We calculated the minimum direct gaps of 9 crystals that contain sulfur with PBE+D4. The calculations were run in CP2K 2026.2. The results are in the table. The structures used here come from an earlier relaxation with PBE+D3(BJ). We did not calculate the mean atomic mass. It comes directly from the formula of each crystal.

| crystal | structure | mean atomic mass (u) | minimum direct gap (eV) |
|---|---|---|---|
| In4TeSe2S | Cm | 97.1 | 0.2 |
| GaIn3Se3S | Pm | 85.4 | 0.4 |
| Ga4Te2SeS | P3m1 | 80.6 | 0.5 |
| Ga4TeSe2S | P2/m | 74.6 | 0.7 |
| Sb2SeSI2 | Pmn2_1 | 101.4 | 1.5 |
| GaS | P6_3mc | 50.9 | 1.5 |
| GaBiCS | R3m | 80.7 | 1.6 |
| SbSBr | Pnma | 77.9 | 1.8 |
| BiSBr | Pnma | 107.0 | 2.0 |

There is no clear trend between mean atomic mass and minimum direct gap in this set of crystals. The mean atomic mass of Ga4Te2SeS (80.6 u) is close to that of GaBiCS (80.7 u). The minimum direct gap is not close, though. It is 0.5 eV for Ga4Te2SeS and 1.6 eV for GaBiCS. Taking only the 5 crystals that contain selenium, the mean minimum direct gap is 0.7 eV. Taking all the others, it is 1.7 eV. The largest minimum direct gap belongs to BiSBr, with 2.0 eV. The smallest minimum direct gap belongs to In4TeSe2S, with 0.2 eV.